# Computed elastic constant C13, elastic constant C33 and formation energy across crystals of space group I422

For 10 crystals of space group I422, the elastic constant C13, elastic constant C33 and formation energy were calculated with PET-OMat-S using UPET 0.3.1, and the table gives the results.

```
crystal	C13 (GPa)	C33 (GPa)	formation energy (eV/atom)
Ga4CuIr	79	182.1	-0.2270
Al4CuIr	79	170.4	-0.4137
Al4CuAu	75	138.6	-0.1673
Al4CuRh	66	145.6	-0.4248
In4CuPd	55	85.1	-0.1856
ScNbGe4	54	115.3	-0.1620
ScNbPb4	31	95.4	0.0267
ScNbSn4	25	120.6	-0.2004
Al4CuRu	25	149.3	-0.3153
HgPdPb4	23	90.2	-0.0769
```

ScNbPb4 has the highest formation energy, 0.0267 eV/atom, while Al4CuRh has the lowest, -0.4248 eV/atom. Where the formation energy is higher, the elastic constant C33 is usually lower. Compare Ga4CuIr with Al4CuRh: the formation energy is -0.2270 eV/atom against -0.4248 eV/atom, while the elastic constant C33 is 182.1 GPa against 145.6 GPa, so Ga4CuIr has the higher elastic constant C33 despite the higher formation energy. ScNbGe4 is a further exception. Its formation energy is higher than that of In4CuPd (-0.1620 eV/atom against -0.1856 eV/atom), yet its elastic constant C33 is higher than that of In4CuPd (115.3 GPa against 85.1 GPa). A mean formation energy of -0.3303 eV/atom holds for the 4 crystals that contain aluminium. The remaining ones average -0.1375 eV/atom.